This entry records effective hole mass and mean nearest-neighbour distance for 15 crystals of three elements. None of the values are measured: each comes from an r2SCAN+D3(BJ) calculation in GPAW 26.7.0.

| crystal | structure | hole mass (mₑ) | mean nearest-neighbour distance (Å) |
|---|---|---|---|
| NaAgBr2 | P4/mmm | 0.6 | 2.9007 |
| In2TeSe | P3m1 | 0.2 | 2.7352 |
| In2TeSe | P-3m1 | 0.2 | 2.7338 |
| Sn2Se3S | Pc | 1.3 | 2.6415 |
| BiClO | P4/nmm | 1.0 | 2.5612 |
| In3AsP2 | Imm2 | 0.1 | 2.5570 |
| Ga2TeSe | Pm | 0.3 | 2.4883 |
| MoSeS | Cm | 0.8 | 2.4401 |
| W4Se3S5 | Pm | 0.7 | 2.4331 |
| AlCuSe2 | I-42d | 0.5 | 2.3981 |
| Ga4SeS3 | Cm | 0.4 | 2.3554 |
| MgZn2S3 | P3m1 | 0.5 | 2.3341 |
| ZnBeS2 | P3m1 | 0.6 | 2.1599 |
| Ge2CO2 | I-4m2 | 0.6 | 1.8335 |
| Hg2SO4 | P2/c | 0.5 | 1.6965 |

Of the crystals listed, NaAgBr2 has the largest mean nearest-neighbour distance, at 2.9007 Å, whilst Hg2SO4 has the smallest, at 1.6965 Å. In this table there is no clear relation between effective hole mass and mean nearest-neighbour distance.